## Calculated surface energy and mean nearest-neighbour distance for films with (100) faces

The table below gives the surface energy and mean nearest-neighbour distance for 13 films with (100) faces. All numbers come from MACE-MPA-0 calculations run in MACE.

```
crystal         crystal structure    film  surface energy (J/m²)  mean nearest-neighbour distance (Å)
MgHg2(100)                 I4/mmm   9.8 Å                  0.448                                 3.01
Ni3Sn2(100)                  Pnma  10.6 Å                  1.298                                 2.55
ZrPtSi2(100)               Pmn2_1   8.1 Å                  1.214                                 2.53
Al4GaAs5(100)                Imm2   4.1 Å                  0.611                                 2.44
NiGe(100)                    Pnma   5.4 Å                  1.413                                 2.36
NiAs2(100)                   Pnnm   7.0 Å                  1.159                                 2.30
LaLuO3(100)                  Pnma   9.0 Å                  1.086                                 2.19
Sr2HfRuO6(100)               I4/m   8.4 Å                  1.175                                 2.09
Mg4Zn3O7(100)                C2/m   9.5 Å                  1.113                                 2.05
YAl3N4(100)                  C2/m  19.8 Å                  1.719                                 2.00
HfTiO4(100)               P-42_1m   4.7 Å                  0.794                                 1.87
MgAs2O6(100)             P4_2/mnm   8.9 Å                  0.472                                 1.84
MgSiO3(100)                  C2/m  10.3 Å                  0.858                                 1.79
```

The table spans values of the surface energy from 0.448 J/m² to 1.719 J/m². The top value is found for YAl3N4(100). The bottom value is found for MgHg2(100). The surface energy does not show a clear connection to the mean nearest-neighbour distance here.